## Mean nearest-neighbour distance, elastic constant C13 and formation energy of crystals that contain lead

We calculated the mean nearest-neighbour distance, elastic constant C13 and formation energy of 9 crystals that contain lead with LDA, using the unnamed code. The results are collected in the table.

| crystal | mean nearest-neighbour distance (Å) | C13 (GPa) | formation energy (eV/atom) |
|---|---|---|---|
| TaPbS2 (P6_3/mmc) | 2.55 | 28 | −1.04 |
| NbPbS2 (P6_3/mmc) | 2.55 | 30 | −1.07 |
| Si2Pb3C (I-4m2) | 2.49 | 48 | 0.91 |
| MoPb2 (P6_222) | 2.93 | 86 | 0.64 |
| CaSn2PbO6 (P4/mmm) | 2.16 | 97 | −2.03 |
| SrSn2PbO6 (P4/mmm) | 2.18 | 98 | −2.09 |
| Ag2GePbO4 (P-3m1) | 2.07 | 107 | −0.79 |
| CaTi2PbO6 (P4/mmm) | 2.07 | 121 | −3.04 |
| TiRuPb2O6 (P4/mmm) | 2.09 | 151 | −1.95 |

On the whole, the elastic constant C13 tended to be lower where the mean nearest-neighbour distance was larger. Comparing MoPb2 with TaPbS2 gave an exception. MoPb2 had a larger mean nearest-neighbour distance, 2.93 Å against 2.55 Å, and still an elastic constant C13 that was higher, 86 GPa against 28 GPa. We split the table into the 5 crystals that contain oxygen and the rest. Their mean elastic constants C13 were 115 GPa and 48 GPa. TiRuPb2O6 came out with the highest elastic constant C13, 151 GPa, while TaPbS2 had the lowest elastic constant C13, 28 GPa.